Calculations with PBE in VASP gave the mean nearest-neighbour distance, formation energy and density of states near the Fermi level of 15 crystals of space group Cmmm, which are collected in the table. Unlike the other columns, the mean atomic mass was not calculated but derived from the formula.

| crystal | mean atomic mass (u) | mean nearest-neighbour distance (Å) | formation energy (eV/atom) | DOS within 0.2 eV of the Fermi level (states/eV per atom) |
|---|---|---|---|---|
| VMoSi4 | 43 | 2.582 | −0.451 | 0.359 |
| V3Mn | 52 | 2.462 | −0.106 | 0.981 |
| CaYAl8 | 34 | 2.719 | −0.208 | 0.540 |
| Zr2Ag | 97 | 3.031 | 0.048 | 1.526 |
| CuGe3Te4 | 99 | 2.890 | −0.025 | 0.437 |
| CaMg | 32 | 3.291 | −0.055 | 0.749 |
| HfTaO4 | 71 | 2.062 | −3.006 | 0.438 |
| Al4NiCuIr2 | 77 | 2.553 | −0.688 | 0.319 |
| CuPt | 129 | 2.616 | −0.104 | 0.437 |
| Mg2TiB6 | 18 | 1.982 | −0.401 | 0.222 |
| GeSnSe4 | 85 | 2.633 | −0.022 | 0.452 |
| TiTa3 | 148 | 2.852 | 0.042 | 1.668 |
| HfSnS4 | 71 | 2.523 | −0.827 | 0.074 |
| MnCrO4 | 28 | 1.897 | −1.796 | 0.305 |
| AlNiCu2 | 53 | 2.540 | −0.172 | 0.512 |

- As a tendency, the crystals whose formation energy is higher also show a larger mean nearest-neighbour distance.
- Compared with VMoSi4, V3Mn has a higher formation energy, −0.106 eV/atom against −0.451 eV/atom. Its mean nearest-neighbour distance, however, is smaller: 2.462 Å against 2.582 Å.
- Of all entries, CaMg has the largest mean nearest-neighbour distance (3.291 Å) and MnCrO4 the smallest (1.897 Å).